**Lattice parameter a, elastic constant C11 and maximum zone-centre phonon frequency without LO shift of crystals with the rock-salt structure**

Below are 6 crystals with the rock-salt structure. The lattice parameter a, elastic constant C11 and maximum zone-centre phonon frequency without LO shift in the table come from SevenNet-0 calculations run in SevenNet 0.13.0.

| crystal | a (Å) | C11 (GPa) | max. phonon at Γ, no LO shift (cm⁻¹) |
|---|---|---|---|
| ScP | 5.322 | 211 | 253.86 |
| VN | 4.126 | 424 | 271.57 |
| HfC | 4.650 | 541 | 357.94 |
| ScSb | 5.914 | 100 | 134.83 |
| InN | 4.711 | 236 | 267.28 |
| ScAs | 5.494 | 134 | 153.88 |

The elastic constant C11 ranges from 100 GPa for ScSb up to 541 GPa for HfC. Every crystal holds the same rank in maximum zone-centre phonon frequency without LO shift as in elastic constant C11. Split the table into the 3 crystals that contain scandium and the others: the mean elastic constant C11 is 148 GPa for the first group and 400 GPa for the second. Compare VN and InN: almost equal in maximum zone-centre phonon frequency without LO shift (271.57 cm⁻¹ vs. 267.28 cm⁻¹), yet the elastic constant C11 differs clearly (424 GPa vs. 236 GPa). The series ScP 211 GPa, ScAs 134 GPa, ScSb 100 GPa changes one element down a group, and the elastic constant C11 decreases at every step.